# Data set: films with (110) faces and their density of states near the Fermi level and work function

Below are 10 films with (110) faces. Their density of states near the Fermi level and work function were computed at the PBE+rVV10L level with VASP 6.6.1. Before these calculations, all structures had been relaxed with PBEsol.

```
crystal,crystal structure,film,DOS within 0.2 eV of the Fermi level (states/eV per atom),work function (eV)
Au(110),bcc,11.5 Å,0.305,5.2
AlPt(110),–,"13 Å, Al at the surface",0.357,4.8
Al2GaPt3(110),–,"13 Å, Ga at the surface",0.383,4.8
MnAl2Pt3(110),–,"13 Å, Mn at the surface",0.488,4.7
Ta2CoRu(110),P4/mmm,8.5 Å,0.933,4.5
MgNi2Sn(110),Heusler,10.8 Å,0.553,4.2
TiIn(110),P4/mmm,10.5 Å,0.995,4.2
Zr3Hf2C5(110),–,"8 Å, Hf at the surface",0.486,3.8
ZrC(110),–,"8 Å, Zr at the surface",0.467,3.6
LuAlNiRe(110),F-43m,8.9 Å,1.038,3.3
```

For Au(110) the work function is 5.2 eV, the largest value in the table. For LuAlNiRe(110) it is 3.3 eV, the smallest value. Next we compare the density of states near the Fermi level with the work function. Crystals with a higher density of states near the Fermi level mostly have a smaller work function. Ta2CoRu(110) and ZrC(110) run against this tendency. Although Ta2CoRu(110) has the higher density of states near the Fermi level (0.933 states/eV per atom, compared with 0.467 states/eV per atom for ZrC(110)), its work function of 4.5 eV is larger than the 3.6 eV of ZrC(110). Consider only the 3 crystals that contain platinum. Their mean work function comes to 4.8 eV. The remaining crystals give a mean of 4.1 eV.